Below are 15 crystals of space group Cmme with their longitudinal speed of sound, density, volume per atom and Poisson's ratio. I computed every value in MACE 0.3.16 at the MACE-MPA-0 level.

```
crystal,longitudinal speed of sound (km/s),density (g/cm³),volume per atom (Å³),Poisson's ratio
Cd3AsP,3.5,5.7,25.813,0.3564
Zn3AsP,4.2,5.1,19.794,0.3926
TaVCo6,5.7,10.3,11.762,0.3095
WMo,6.0,14.6,15.857,0.3243
ZrHfTi2N4,7.3,8.0,10.870,0.2836
Al2CuRu,6.0,6.7,13.534,0.3349
InCu3O2,3.6,5.9,15.776,0.4481
RuMoSi4,7.3,6.5,13.116,0.2824
NbMo,6.1,9.3,16.883,0.3749
TaNbW4,5.3,16.7,16.741,0.3394
LiCuO,5.0,3.7,12.991,0.4041
PtRhPb4,2.7,13.2,23.669,0.3705
CuAgO,3.4,6.6,15.765,0.4722
Mg3AsP,5.9,2.6,22.898,0.2811
NaAuO,2.5,6.8,19.340,0.4251
```

For NbMo I get a Poisson's ratio of 0.3749 and for PtRhPb4 one of 0.3705, nearly the same. The longitudinal speed of sound, however, is 6.1 km/s for NbMo and 2.7 km/s for PtRhPb4. Most crystals with a higher Poisson's ratio come out with a lower longitudinal speed of sound. Against this tendency, the longitudinal speed of sound of NbMo (6.1 km/s) is higher than that of TaVCo6 (5.7 km/s), although NbMo has a higher Poisson's ratio (0.3749 against 0.3095). For the 3 crystals that contain molybdenum, the longitudinal speed of sound averages 6.5 km/s, against 4.6 km/s for the remaining ones.